# Table of birefringence and mean nearest-neighbour distance for crystals that contain actinium

Below are birefringence and mean nearest-neighbour distance for 7 crystals that contain actinium. Every value is a calculated result. The calculations used PBEsol and were run in the unnamed plane-wave code.

```
crystal	structure	birefringence, extraordinary less ordinary index	mean nearest-neighbour distance (Å)
AcBr3	P6_3/m	0.0811	3.162
AcCl3	P6_3/m	0.0746	3.000
AcBrO	P4/nmm	-0.0289	2.764
Ac4Br3ClO4	I4mm	-0.0297	2.751
Ac2BrClO2	P4mm	-0.0310	2.734
Ac4BrCl3O4	I4mm	-0.0301	2.721
AcClO	P4/nmm	-0.0309	2.697
```

Of all crystals in the table, AcBr3 has the largest mean nearest-neighbour distance, with 3.162 Å. AcClO has the smallest, with 2.697 Å. As a rule, the birefringence is higher in crystals whose mean nearest-neighbour distance is larger. Ac2BrClO2 and Ac4BrCl3O4 are an example of an exception. Although the mean nearest-neighbour distance of Ac2BrClO2 is larger, at 2.734 Å against 2.721 Å, its birefringence is lower, at -0.0310 against -0.0301.